Table of lattice parameter a, Young's modulus and formation energy for crystals of the CsCl type

For 8 crystals of the CsCl type, the table shows the lattice parameter a, Young's modulus and formation energy. These were obtained from SevenNet-l3i5 calculations in SevenNet. The mean atomic mass in the table was not calculated. It is taken from the formula.

| crystal | mean atomic mass (u) | a (Å) | Young's modulus (GPa) | formation energy (eV/atom) |
|---|---|---|---|---|
| NbW | 138 | 3.244 | 154 | -0.10 |
| CuIr | 128 | 2.976 | 156 | 0.29 |
| NbMo | 94 | 3.244 | 117 | -0.14 |
| ScAg | 76 | 3.442 | 53 | -0.29 |
| CoGe | 66 | 2.912 | 62 | -0.10 |
| MgPd | 65 | 3.189 | 35 | -0.73 |
| LiPd | 57 | 3.002 | 53 | -0.43 |
| AlNi | 43 | 2.886 | 124 | -0.68 |

Crystals with a higher formation energy mostly have a higher Young's modulus as well. There are exceptions. The tendency fails for ScAg and AlNi. Of the two, ScAg has the higher formation energy, with -0.29 eV/atom against -0.68 eV/atom. But the Young's modulus of ScAg is lower: 53 GPa against 124 GPa. The Young's modulus of CuIr is 156 GPa, the highest in the table. The Young's modulus of MgPd is 35 GPa, the lowest.